# Results for lanthanum vacancies: maximum shift of a host atom, outward shift of the neighbours and defect formation energy

Calculated maximum shift of a host atom, outward shift of the neighbours and defect formation energy are given for 10 lanthanum vacancies. The calculations used PET-OMAD-S and were run in UPET.

<table>
<tr><th>crystal</th><th>crystal structure</th><th>defect</th><th>max. shift of a host atom (Å)</th><th>mean outward shift of neighbours (Å)</th><th>defect formation energy (eV)</th></tr>
<tr><td>La5Sb3</td><td>P6_3/mcm</td><td>La vacancy (8-fold site), cell of 31 atoms</td><td>0.2</td><td>0.03</td><td>-0.346</td></tr>
<tr><td>La7PdRuTe2</td><td>Cm</td><td>La vacancy (site 1 of 7), cell of 32 atoms</td><td>0.8</td><td>-0.08</td><td>1.301</td></tr>
<tr><td>LaIr3Ge2</td><td>P6/mmm</td><td>La vacancy, cell of 35 atoms</td><td>0.3</td><td>-0.03</td><td>4.346</td></tr>
<tr><td>LaScIr4</td><td>F-43m</td><td>La vacancy, cell of 23 atoms</td><td>0.6</td><td>-0.18</td><td>3.120</td></tr>
<tr><td>Li2LaAl</td><td>Heusler</td><td>La vacancy, cell of 31 atoms</td><td>0.5</td><td>-0.52</td><td>0.125</td></tr>
<tr><td>LaBi</td><td>rock salt</td><td>La vacancy, cell of 31 atoms</td><td>0.1</td><td>0.02</td><td>1.495</td></tr>
<tr><td>LaGa3Cu</td><td>I4mm</td><td>La vacancy, cell of 24 atoms</td><td>0.1</td><td>-0.02</td><td>3.413</td></tr>
<tr><td>La6MgAl</td><td>P4/mmm</td><td>La vacancy (next to 2 Al, 8 La and 2 Mg), cell of 31 atoms</td><td>0.6</td><td>-0.14</td><td>0.941</td></tr>
<tr><td>LaIr3B2</td><td>P6/mmm</td><td>La vacancy, cell of 35 atoms</td><td>0.2</td><td>-0.03</td><td>3.603</td></tr>
<tr><td>LaPt3Si</td><td>P4mm</td><td>La vacancy, cell of 29 atoms</td><td>0.1</td><td>-0.03</td><td>4.535</td></tr>
</table>

The maximum shift of a host atom and the outward shift of the neighbours broadly move in opposite directions: a larger maximum shift of a host atom usually comes with a smaller outward shift of the neighbours. The La vacancy in La7PdRuTe2 and the La vacancy in Li2LaAl do not follow this tendency. The La vacancy in La7PdRuTe2 has the larger maximum shift of a host atom (0.8 Å against 0.5 Å), but its outward shift of the neighbours (-0.08 Å) is larger than that of the La vacancy in Li2LaAl (-0.52 Å). All defects are treated as neutral, with energies for atoms exchanged with the pure elements.